Here you find 14 crystals of space group P3m1 that contain arsenic. For each of them, the minimum optical phonon frequency and formation energy were calculated with PBEsol in VASP, and the table shows the results.

| crystal | min. optical phonon at Γ (cm⁻¹) | formation energy (eV/atom) |
|---|---|---|
| Ca2AsCl | 89 | -1.6468 |
| Sc3GaAs4 | 33 | -0.7754 |
| CaAlAs | 152 | -0.6075 |
| YAlAs2 | 34 | -0.5782 |
| Al3InAs2P2 | 45 | -0.3920 |
| GaBAsN | 110 | -0.2899 |
| Zn2AsI | 32 | -0.2858 |
| GaCuPtAs | 85 | -0.2678 |
| Al3SbAsN | 41 | -0.1981 |
| Al4Sb3As | 40 | -0.1571 |
| AlIn3As3N | 30 | -0.1423 |
| AlBiAsP | 35 | -0.0590 |
| AlSbAsP | 36 | -0.0427 |
| Cu2AsBr | 55 | -0.0094 |

In this table, the minimum optical phonon frequency and the formation energy show no clear relation. Of all crystals in the table, CaAlAs has the highest minimum optical phonon frequency (152 cm⁻¹), and AlIn3As3N has the lowest minimum optical phonon frequency (30 cm⁻¹). Calculations of this kind do not tell us whether all of these crystals can be made. Some of them exist only on paper.